### Table of Poisson's ratio, elastic constant C13 and density of states near the Fermi level for crystals of space group P4/mmm

The Poisson's ratio, elastic constant C13 and density of states near the Fermi level of 7 crystals of space group P4/mmm are given in the table. All of them were obtained from calculations with WC in SIESTA 5.4.2.

```
crystal  Poisson's ratio  C13 (GPa)  DOS within 0.2 eV of the Fermi level (states/eV per atom)
CaFeO2            0.2264      51.05                                                        0.4
Cd3BN3            0.3685      75.69                                                        0.1
TiIn              0.2677      81.92                                                        0.8
Cd2Rh             0.3024      82.21                                                        0.3
TiAl              0.2548      91.76                                                        0.9
TiGa              0.2542      92.35                                                        0.7
MgPd              0.3432      97.26                                                        0.3
```

As a rough guide, the crystals whose Poisson's ratio is higher are mostly the ones whose density of states near the Fermi level is lower. The tendency does not hold for TiIn and CaFeO2. Although TiIn has a higher Poisson's ratio (0.2677 against 0.2264), its density of states near the Fermi level (0.8 states/eV per atom) is higher than that of CaFeO2 (0.4 states/eV per atom).